## Hafnium-doped crystals, with change in volume per atom and distance to the site's neighbours

Here are 7 hafnium-doped crystals. The change in volume per atom and distance to the site's neighbours in each row come from r2SCAN+rVV10 calculations run in VASP 6.6.1.

```json
[
  {"crystal": "WSe2", "crystal structure": "P6_3/mmc", "defect": "Hf-doped, cell of 24 atoms", "change in volume (%)": 1.613, "mean distance to neighbours (Å)": 2.606},
  {"crystal": "Bi2SeO5", "crystal structure": "Aem2", "defect": "Hf-doped, cell of 32 atoms", "change in volume (%)": -2.901, "mean distance to neighbours (Å)": 2.064},
  {"crystal": "TaWMo2Se8", "crystal structure": "P-6m2", "defect": "Hf-doped, cell of 36 atoms", "change in volume (%)": 1.413, "mean distance to neighbours (Å)": 2.631},
  {"crystal": "PtSe2", "crystal structure": "CdI2 type", "defect": "Hf-doped, cell of 27 atoms", "change in volume (%)": 7.198, "mean distance to neighbours (Å)": 2.661},
  {"crystal": "SnO", "crystal structure": "P4/nmm", "defect": "Hf-doped, cell of 32 atoms", "change in volume (%)": -2.239, "mean distance to neighbours (Å)": 2.037},
  {"crystal": "Ba3N", "crystal structure": "P6_3/mcm", "defect": "Hf-doped, cell of 24 atoms", "change in volume (%)": -4.472, "mean distance to neighbours (Å)": 1.968},
  {"crystal": "ZrTaN2", "crystal structure": "P-6m2", "defect": "Hf-doped, cell of 36 atoms", "change in volume (%)": -0.242, "mean distance to neighbours (Å)": 2.264}
]
```

The change in volume per atom ranges from -4.472 % for Hf-doped Ba3N up to 7.198 % for Hf-doped PtSe2. Crystals with a larger change in volume per atom mostly have a larger distance to the site's neighbours too.

Hf-doped WSe2 and Hf-doped TaWMo2Se8 go against this. Hf-doped WSe2 has the larger change in volume per atom, 1.613 % to 1.413 %, while its distance to the site's neighbours of 2.606 Å is smaller than the 2.631 Å of Hf-doped TaWMo2Se8. Split the table: 4 crystals contain selenium. Their mean change in volume per atom is 1.831 %, against -2.318 % for the rest.